Using r2SCAN as implemented in the unnamed code, we obtain the surface energy and density of states near the Fermi level of 10 films that contain nickel, shown in the table.

| crystal | crystal structure | film | surface energy (J/m²) | DOS within 0.2 eV of the Fermi level (states/eV per atom) |
|---|---|---|---|---|
| TlNi2S2(101) | I4/mmm | 10.7 Å | 0.4 | 0.855 |
| TiNiSi(001) | Pnma | 10.4 Å | 2.8 | 0.732 |
| NiPtGe(100) | Pmmn | 5.6 Å | 1.3 | 0.556 |
| NiPtSiGe(010) | P2_1/m | 5.4 Å | 1.5 | 0.528 |
| Al2NiPt(100) | I4/mmm | 4.1 Å | 1.6 | 0.524 |
| CoNiSiGe(001) | P2_1/m | 11.7 Å | 1.8 | 0.451 |
| NiSb2(010) | Pnnm | 15.7 Å | 0.8 | 0.442 |
| HfGaNi(10-10) | P-62m | 17.6 Å | 2.4 | 0.433 |
| Ni2SiGe(100) | P2_1 | 4.6 Å | 0.7 | 0.375 |
| NiSi2(111) | fluorite | 12.4 Å | 1.1 | 0.267 |

No consistent trend links the surface energy to the density of states near the Fermi level among the crystals listed. With 2.8 J/m², TiNiSi(001) tops the table in surface energy, and TlNi2S2(101) comes last with 0.4 J/m².